# Crystals of space group Pm, with calculated bulk modulus, longitudinal speed of sound, maximum zone-centre phonon frequency without LO shift and shear modulus

The table listed the bulk modulus, longitudinal speed of sound, maximum zone-centre phonon frequency without LO shift and shear modulus of 9 crystals of space group Pm, calculated with SevenNet-0 in SevenNet.

| crystal | bulk modulus (GPa) | longitudinal speed of sound (km/s) | max. phonon at Γ, no LO shift (cm⁻¹) | shear modulus (GPa) |
|---|---|---|---|---|
| Si3Ge2SnN8 | 177.2 | 7.8 | 989.85 | 69 |
| Al6Sb2AsP3 | 69.0 | 5.6 | 417.77 | 28 |
| CoNi7Si4Ge4 | 152.2 | 5.3 | 359.14 | 36 |
| Zr4Pt3RuSi4 | 178.6 | 5.0 | 337.15 | 47 |
| Ga6Sb2AsP3 | 56.3 | 4.2 | 328.89 | 22 |
| In6Sb2AsP3 | 42.4 | 3.5 | 288.60 | 16 |
| Co2Ni3Pd3Ge8 | 130.5 | 4.4 | 268.96 | 26 |
| Mg7HgTe8 | 35.7 | 3.5 | 258.64 | 12 |
| Ga3In3SbAs5 | 45.2 | 3.7 | 211.55 | 19 |

A higher shear modulus mostly went together with a higher longitudinal speed of sound. Compared with Al6Sb2AsP3, Zr4Pt3RuSi4 had a higher shear modulus, 47 GPa against 28 GPa, but a lower longitudinal speed of sound, 5.0 km/s against 5.6 km/s, contrary to the tendency. Divided into the 3 crystals that contain silicon and the remaining ones, the table gave mean values of longitudinal speed of sound of 6.0 km/s and 4.2 km/s. The series Al6Sb2AsP3 5.6 km/s, Ga6Sb2AsP3 4.2 km/s, In6Sb2AsP3 3.5 km/s showed the longitudinal speed of sound decreasing steadily as one element moved down its group.